The table below lists the calculated formation energy and lattice parameter b of 9 crystals of space group Immm that contain selenium. All values were obtained with PBE in Quantum ESPRESSO.

| crystal | formation energy (eV/atom) | b (Å) |
|---|---|---|
| ZrTiGe2Se8 | -0.507 | 8.69 |
| BiSbSe3 | -0.080 | 6.05 |
| La3Se2S | -2.039 | 6.04 |
| Sn3Se2S | -0.420 | 6.00 |
| La3SeS2 | -2.099 | 5.96 |
| GaIn2Se3 | -0.410 | 5.94 |
| Sn5SeS4 | -0.417 | 5.89 |
| MgPb2SeS2 | -0.770 | 5.89 |
| Ge3Se2S | -0.206 | 5.60 |

The lattice parameter b ranges from 5.60 Å for Ge3Se2S to 8.69 Å for ZrTiGe2Se8. No clear connection between the lattice parameter b and the formation energy can be seen in these data. A similar lattice parameter b does not imply a similar formation energy here. For BiSbSe3 the lattice parameter b is 6.05 Å and the formation energy -0.080 eV/atom, for La3SeS2 the lattice parameter b is 5.96 Å and the formation energy -2.099 eV/atom.